For 18 crystals that contain chlorine, the density, volume per atom and minimum direct gap were calculated with PBE in CP2K 2026.2. The results are given in the following table. Unlike the other columns, the mean atomic mass derives from the chemical formula alone. PBE usually gives volumes slightly larger than measured, and therefore densities slightly too low. Not every crystal considered here is necessarily one that can be made. Calculations of this kind do not decide that, and some of the crystals exist only on paper.

```
crystal,structure,density (g/cm³),volume per atom (Å³),minimum direct gap (eV),mean atomic mass (u)
LiNiClO6,P312,3.592,10.1,1.2,21.90
LuBi2ClO4,P4/mmm,8.331,17.3,1.4,86.55
LiCl,wurtzite,1.685,20.9,5.9,21.20
Ba2Hf2N3Cl3,P-4m2,6.058,21.4,0.4,78.00
GaCuPCl,I2_12_12_1,3.777,21.9,0.9,49.92
Na3YCl6,R-3,2.225,27.7,5.3,37.06
NaCl,P6_3/mmc,1.692,28.7,4.6,29.22
LaSc2S4Cl,P4/mmm,2.824,28.9,0.6,49.06
K2NaCl3,P-3m1,1.971,29.1,4.9,34.59
In4Br3Cl,Cmmm,4.839,31.5,1.1,91.81
Cs2PdCl6,Fm-3m,3.251,33.2,1.4,64.99
TlCl,rock salt,5.686,35.0,2.5,119.91
Tl3BrCl2,P-6m2,5.847,36.2,2.2,127.32
CsTlCl3,Fm-3m,4.015,36.7,1.5,88.73
K2ICl,R-3m,2.565,38.9,3.7,60.14
Cs2RbLaCl6,Fm-3m,2.793,41.8,4.8,70.29
CsPbI2Cl,Pmmm,4.569,45.7,2.4,125.87
Cs5ICl4,P4/mmm,3.354,46.2,4.1,93.33
```

As a rule, though not without exceptions, the crystals with the higher density are those with the smaller minimum direct gap. The tendency is not followed by TlCl and LaSc2S4Cl. Here TlCl has the higher density, 5.686 g/cm³ compared with 2.824 g/cm³, while its minimum direct gap of 2.5 eV is larger than the value of 0.6 eV for LaSc2S4Cl. The largest minimum direct gap in the table belongs to LiCl (5.9 eV). The smallest belongs to Ba2Hf2N3Cl3 (0.4 eV). For the 3 crystals in the table that contain sodium, the mean minimum direct gap amounts to 4.9 eV. The remaining crystals average 2.3 eV. Despite closely similar values of density (2.824 g/cm³ for LaSc2S4Cl, 2.793 g/cm³ for Cs2RbLaCl6), the minimum direct gap is 0.6 eV for LaSc2S4Cl and 4.8 eV for Cs2RbLaCl6.